The table below lists volume per atom, elastic constant C12 and elastic constant C11 for 7 crystals of three elements. All values were calculated with r2SCAN in the unnamed plane-wave code.

```
crystal   structure  volume per atom (Å³)  C12 (GPa)  C11 (GPa)
TiCo6Mo       P-6m2                  11.1     182.72     459.62
NbAl5Ir2     I4/mmm                  14.9     109.59     318.73
TaNb2P3       P-6m2                  15.9     115.54     287.75
InAlN2         P3m1                  12.9     111.28     273.77
Ti2Al5W      P4/mmm                  15.5     142.03     190.77
InAlSb2       I-42d                  32.1      36.95      74.54
Ac2ZnHg     Heusler                  31.4      34.78      70.97
```

InAlSb2 comes out with the largest volume per atom, 32.1 Å³. At the other end is TiCo6Mo, with 11.1 Å³. Crystals with a larger volume per atom mostly have a lower elastic constant C11. It is a tendency, not a strict rule. Compare NbAl5Ir2 with InAlN2. NbAl5Ir2 has the larger volume per atom of the two, 14.9 Å³ against 12.9 Å³. Its elastic constant C11 is still higher, 318.73 GPa against 273.77 GPa.